Table of Poisson's ratio, bulk modulus and volume per atom, crystals of space group R3m

For 12 crystals of space group R3m, the Poisson's ratio, bulk modulus and volume per atom were calculated with MACE-MPA-0 using MACE 0.3.16. The results are collected in the following table.

| crystal | Poisson's ratio | bulk modulus (GPa) | volume per atom (Å³) |
|---|---|---|---|
| YSc2Ga2N5 | 0.3033 | 179.5 | 11.33 |
| Al4Ga3As7 | 0.3032 | 76.2 | 23.48 |
| MgAlGa3CdS8 | 0.3421 | 79.2 | 20.00 |
| BeGeAsP | 0.2986 | 85.3 | 18.90 |
| Al8C4S3O | 0.2659 | 89.1 | 15.10 |
| RbScPBr | 0.3092 | 37.4 | 28.41 |
| Ga4InAs5 | 0.2975 | 57.6 | 24.86 |
| InTlP2 | 0.3526 | 63.5 | 27.27 |
| GaAuTe2 | 0.3724 | 36.3 | 32.04 |
| SrEuTeSe | 0.2326 | 39.0 | 33.14 |
| Ni2CuRu | 0.3091 | 205.6 | 12.09 |
| Ta2Si3C5 | 0.3457 | 160.0 | 12.10 |

Of the crystals in the table, Ni2CuRu has the highest bulk modulus (205.6 GPa) and GaAuTe2 the lowest (36.3 GPa). A larger volume per atom generally goes together with a lower bulk modulus in this table. Comparing InTlP2 with Ga4InAs5 gives a counterexample. The volume per atom is larger for InTlP2 (27.27 Å³ against 24.86 Å³), while the bulk modulus is higher (63.5 GPa against 57.6 GPa).